# Crystals that contain tin: computed mean nearest-neighbour distance and elastic constant C12

The table lists mean nearest-neighbour distance and elastic constant C12 for 13 crystals that contain tin, calculated at the SevenNet-0 level with SevenNet. Unlike the other columns, the mean atomic mass follows directly from the formula.

| crystal | mean nearest-neighbour distance (Å) | C12 (GPa) | mean atomic mass (u) |
|---|---|---|---|
| Si4GeSnC4 (P3m1) | 1.968 | 94 | 35 |
| Ba4ZnCdSn2 (R-3m) | 3.615 | 16 | 121 |
| Si3Ge2Sn2C3 (R3m) | 2.130 | 70 | 50 |
| BaSnO2 (R3m) | 2.271 | 63 | 72 |
| Sn4PbTe4Se (I4/mmm) | 3.139 | 40 | 127 |
| Mn6GeSnC2 (P4/mmm) | 2.063 | 172 | 54 |
| CuAgHgSnTe4 (I-4) | 2.686 | 38 | 125 |
| Mg6CdSn (P4/mmm) | 3.137 | 32 | 47 |
| SiSnC2 (R3m) | 1.998 | 136 | 43 |
| Hg2SnF6 (P-31m) | 2.345 | 17 | 70 |
| SnTe (rock salt) | 3.205 | 11 | 123 |
| Sn3Bi (I-42d) | 3.113 | 37 | 141 |
| ZrTiSiSnO8 (I-4m2) | 1.849 | 85 | 34 |

- The elastic constant C12 of Mn6GeSnC2, 172 GPa, is the highest elastic constant C12 listed, while that of SnTe, 11 GPa, is the lowest elastic constant C12.
- Crystals with a larger mean nearest-neighbour distance mostly have a lower elastic constant C12, though not without exception.
- Sn4PbTe4Se and Hg2SnF6 go against this tendency: Sn4PbTe4Se has the larger mean nearest-neighbour distance (3.139 Å against 2.345 Å), yet its elastic constant C12 is higher (40 GPa against 17 GPa).
- Another counterexample comes from Mn6GeSnC2, whose mean nearest-neighbour distance (2.063 Å) is larger than that of ZrTiSiSnO8 (1.849 Å). Its elastic constant C12, however, is higher, at 172 GPa versus 85 GPa for ZrTiSiSnO8.